**Table of transverse speed of sound, shear modulus, mean nearest-neighbour distance and longitudinal speed of sound for crystals that contain lithium**

In MACE, we ran MACE-MPA-0 calculations on 19 crystals that contain lithium. The table holds the resulting transverse speed of sound, shear modulus, mean nearest-neighbour distance and longitudinal speed of sound. These calculations cannot decide whether each crystal can be made in practice, and a few of them exist only on paper.

| crystal | structure | transverse speed of sound (km/s) | shear modulus (GPa) | mean nearest-neighbour distance (Å) | longitudinal speed of sound (km/s) |
|---|---|---|---|---|---|
| LiBS2 | I-42d | 4.134 | 39.09 | 2.07 | 7.59 |
| LiGaO2 | P4_12_12 | 3.333 | 42.76 | 1.89 | 6.08 |
| Li2InNi | F-43m | 2.320 | 27.77 | 2.70 | 4.22 |
| Li9Sb2As | Immm | 2.978 | 28.17 | 2.70 | 4.77 |
| Li2LaAl | Heusler | 3.028 | 32.54 | 3.01 | 5.15 |
| BaLiCuO2 | Imma | 2.108 | 21.54 | 2.01 | 4.34 |
| Li2ZnSnS4 | Pmn2_1 | 2.493 | 19.21 | 2.39 | 4.59 |
| LiMg2Ag3 | P-3m1 | 1.749 | 17.95 | 2.83 | 3.50 |
| Li4I3Br | Pm-3m | 1.824 | 12.89 | 2.97 | 3.12 |
| LiRhO2 | R-3m | 2.622 | 41.39 | 2.12 | 5.38 |
| LiNiSn2 | P-3m1 | 1.843 | 20.88 | 2.65 | 3.26 |
| NaLiFe4O6 | P-3m1 | 3.169 | 45.49 | 2.11 | 6.49 |
| LiMgOs2O6 | R32 | 2.594 | 54.63 | 1.95 | 5.46 |
| LiPt3 | Cu3Au type | 2.136 | 77.89 | 2.73 | 4.02 |
| Li2NbFe3O8 | R-3m | 3.554 | 52.06 | 2.03 | 6.60 |
| Li2LaCd | Heusler | 1.391 | 9.07 | 3.12 | 2.73 |
| Li4Al3GaO8 | C2 | 4.235 | 51.23 | 1.83 | 7.45 |
| Cs2NaLiSiO4 | P1 | 1.824 | 13.10 | 2.07 | 3.71 |
| Li3GaMo2As2O14 | P-1 | 2.963 | 36.33 | 1.81 | 5.38 |

- As a tendency, a crystal with a higher longitudinal speed of sound also has a higher transverse speed of sound.
- Not every pair fits. Take LiMgOs2O6 (longitudinal speed of sound 5.46 km/s, transverse speed of sound 2.594 km/s) and Li9Sb2As (longitudinal speed of sound 4.77 km/s, transverse speed of sound 2.978 km/s): LiMgOs2O6 has the higher longitudinal speed of sound, yet its transverse speed of sound is lower.
- The longitudinal speed of sound ranges from 2.73 km/s for Li2LaCd to 7.59 km/s for LiBS2.